In this exercise we examine 10 single layers. The table reports their electron affinity, band gap and ionisation energy, each calculated with PBEsol as implemented in PySCF 2.15.1. The structures on which these results rest had been relaxed with PBE beforehand.

| crystal | electron affinity (eV) | band gap (eV) | ionisation energy (eV) |
|---|---|---|---|
| As | 3.589 | 0.9 | 4.44 |
| GaN | 3.290 | 2.1 | 5.40 |
| Si2Se3S | 3.159 | 2.7 | 5.85 |
| Hf3SeS5 | 5.242 | 1.0 | 6.28 |
| InS | 4.781 | 1.6 | 6.34 |
| SiS2 | 3.134 | 3.3 | 6.42 |
| TiSnS4 | 6.653 | 0.0 | 6.70 |
| HfSnS4 | 6.630 | 0.3 | 6.90 |
| HgSnCl4 | 4.961 | 1.9 | 6.91 |
| Pb3Br4Cl2 | 4.471 | 2.8 | 7.25 |

The largest band gap in the table belongs to SiS2 (3.3 eV), the smallest to TiSnS4 (0.0 eV). A general tendency may be observed here: the larger the band gap, the smaller, as a rule, the electron affinity. Consider, as a counterexample, HgSnCl4 and As. The band gap is 1.9 eV for HgSnCl4 and 0.9 eV for As, whereas the electron affinity is 4.961 eV and 3.589 eV, so the electron affinity of HgSnCl4 is larger despite its larger band gap. If we separate the 3 crystals that contain tin from the rest, we find a mean band gap of 0.7 eV for them and of 2.1 eV for the others.